# Maximum zone-centre phonon frequency without LO shift, density and volume per atom of crystals of space group P4/mmm

Table 1 gives calculated values of maximum zone-centre phonon frequency without LO shift, density and volume per atom for 9 crystals of space group P4/mmm. The calculations used MACE-MPA-0 and were run in MACE 0.3.16. The mean atomic mass requires no calculation beyond the formula of each crystal. Not every crystal considered here is known to be producible. Calculations of this type cannot decide that question, and some of the crystals exist only in theory.

```
crystal     max. phonon at Γ, no LO shift (cm⁻¹)  density (g/cm³)  volume per atom (Å³)  mean atomic mass (u)
In3Ag                                        107            7.716                 24.33                 113.1
Al2PtIr                                      352           12.878                 14.22                 110.3
TiRu2Mo                                      267            9.888                 14.52                  86.5
Cs2PdCl4                                     311            3.064                 39.79                  73.4
La2AlNiO6                                    591            6.705                 11.38                  45.9
ZrVSiC                                       429            5.433                 13.93                  45.6
Al2CoNi                                      368            6.036                 11.80                  42.9
ZrTiCN                                       509            6.045                 11.34                  41.3
Ti2Ge3SnO9                                   840            5.198                 12.28                  38.4
```

Cs2PdCl4 shows the largest volume per atom in the table, with 39.79 Å³. ZrTiCN lies at the other end, with 11.34 Å³. Crystals with a higher maximum zone-centre phonon frequency without LO shift tend to have a smaller volume per atom. Ti2Ge3SnO9 runs against this tendency when compared with ZrTiCN. Its maximum zone-centre phonon frequency without LO shift is higher, with 840 cm⁻¹ as opposed to 509 cm⁻¹. Its volume per atom, however, is larger, with 12.28 Å³ as opposed to 11.34 Å³.